Calculated formation energy, effective hole mass, effective electron mass and mean nearest-neighbour distance of crystals of space group R3

The table below listed the formation energy, effective hole mass, effective electron mass and mean nearest-neighbour distance of 10 crystals of space group R3, all calculated with PBEsol in Quantum ESPRESSO.

| crystal | formation energy (eV/atom) | hole mass (mₑ) | electron mass (mₑ) | mean nearest-neighbour distance (Å) |
|---|---|---|---|---|
| VZn2BO6 | -1.98 | 2.1 | 1.575 | 1.6427 |
| Mg2VBO6 | -2.55 | 2.5 | 2.852 | 1.6468 |
| Zn2SiSnO6 | -1.87 | 2.5 | 0.257 | 1.8735 |
| AlGa3O6 | -2.22 | 1.4 | 0.272 | 1.9089 |
| CsHgAs3O6 | -1.12 | 0.9 | 1.034 | 1.9188 |
| MgZnGeSnO6 | -1.90 | 2.2 | 0.259 | 1.9520 |
| ZrTiCd2O6 | -2.37 | 1.5 | 0.454 | 2.0267 |
| Ba2SrAl3Si3H3 | -0.48 | 1.2 | 0.268 | 2.1301 |
| ScAlGa2S6 | -1.02 | 0.9 | 0.516 | 2.3932 |
| AlGa2InS6 | -0.70 | 0.6 | 0.108 | 2.4030 |

On the whole, the formation energy was lower where the effective hole mass was larger. One exception was Zn2SiSnO6. Its effective hole mass of 2.5 mₑ was larger than the 1.5 mₑ of ZrTiCd2O6, but its formation energy of -1.87 eV/atom was higher than the -2.37 eV/atom of ZrTiCd2O6. Averaged over the 7 crystals that contain oxygen, the formation energy was -2.00 eV/atom. The remaining crystals averaged -0.73 eV/atom.